Table of mean nearest-neighbour distance and maximum atomic spin moment for 7 films with (111) faces that contain silicon. The calculations were done in VASP 6.6.1 with PBEsol.

| crystal | film | mean nearest-neighbour distance (Å) | max. spin moment of an atom (μB) |
|---|---|---|---|
| Ni3Mo2Si4(111) | 9 Å, Mo at the surface | 2.312 | 1.434 |
| VNi2Si3(111) | 12 Å, V at the surface | 2.300 | 1.317 |
| Co3W2Si4(111) | 9 Å, W at the surface | 2.305 | 0.360 |
| TaNi2Si3(111) | 12 Å, Ta at the surface | 2.330 | 0.497 |
| Fe2Co3Si4(111) | 9 Å, Fe at the surface | 2.272 | 2.661 |
| GaNi6Si(111) | 8 Å, Si at the surface | 2.425 | 0.187 |
| TiNi2Si3(111) | 12 Å, Ti at the surface | 2.319 | 0.143 |

The mean nearest-neighbour distance runs from 2.272 Å for Fe2Co3Si4(111) up to 2.425 Å for GaNi6Si(111). Maximum atomic spin moment and mean nearest-neighbour distance tend to move in opposite directions here: where the maximum atomic spin moment is larger, the mean nearest-neighbour distance is mostly smaller. Compare Ni3Mo2Si4(111) with VNi2Si3(111): maximum atomic spin moment is 1.434 μB and 1.317 μB, mean nearest-neighbour distance is 2.312 Å and 2.300 Å. So Ni3Mo2Si4(111) has the larger maximum atomic spin moment but the larger mean nearest-neighbour distance.